### Results for lead-doped crystals: distance to the site's neighbours and change in volume per atom

The distance to the site's neighbours and change in volume per atom of 13 lead-doped crystals were computed at the PET-OMat-S+D3(BJ) level with UPET. The table below gives the results.

| crystal | crystal structure | defect | mean distance to neighbours (Å) | change in volume (%) |
|---|---|---|---|---|
| Sb2Te3 | R-3m | Pb-doped, −1% biaxial strain in the (0001) plane, cell of 35 atoms | 3.16 | 0.203 |
| AlInSbAs | R3m | Pb-doped, cell of 32 atoms | 2.83 | 0.753 |
| GaInSbP | Pm | Pb-doped, cell of 32 atoms | 2.83 | 1.022 |
| GaInS3 | R3c | Pb-doped, cell of 40 atoms | 2.77 | 3.462 |
| Al2Ga3InAs6 | P3m1 | Pb-doped, cell of 48 atoms | 2.72 | 1.529 |
| Ga3In2As5 | R3m | Pb-doped, cell of 30 atoms | 2.71 | 1.130 |
| Ga4InAs3P2 | R3m | Pb-doped, cell of 40 atoms | 2.68 | 0.607 |
| ScInSi2O7 | C2 | Pb-doped, cell of 44 atoms | 2.43 | 1.625 |
| AlGaPN | P3m1 | Pb-doped, cell of 32 atoms | 2.41 | 3.804 |
| Al3InO6 | R3 | Pb-doped, cell of 40 atoms | 2.34 | 1.358 |
| LiHO | P4/nmm | Pb-doped, −1% biaxial strain in the (001) plane, cell of 24 atoms | 2.33 | 4.961 |
| TiSnF8 | Cmmm | Pb-doped, cell of 40 atoms | 2.09 | 4.272 |
| Al2GaB3P3N3 | P-62m | Pb-doped, cell of 36 atoms | 2.09 | 1.943 |

- The largest change in volume per atom in the table belonged to Pb-doped LiHO (4.961 %), the smallest to Pb-doped Sb2Te3 (0.203 %).
- The change in volume per atom mostly fell as the distance to the site's neighbours rose across the table.
- Pb-doped GaInS3 and Pb-doped Al3InO6 went against this tendency. Pb-doped GaInS3 had the larger distance to the site's neighbours (2.77 Å against 2.34 Å), yet its change in volume per atom (3.462 %) was larger than that of Pb-doped Al3InO6 (1.358 %).
- For the 3 entries that contain antimony, the mean change in volume per atom came to 0.659 %. For the others it came to 2.469 %.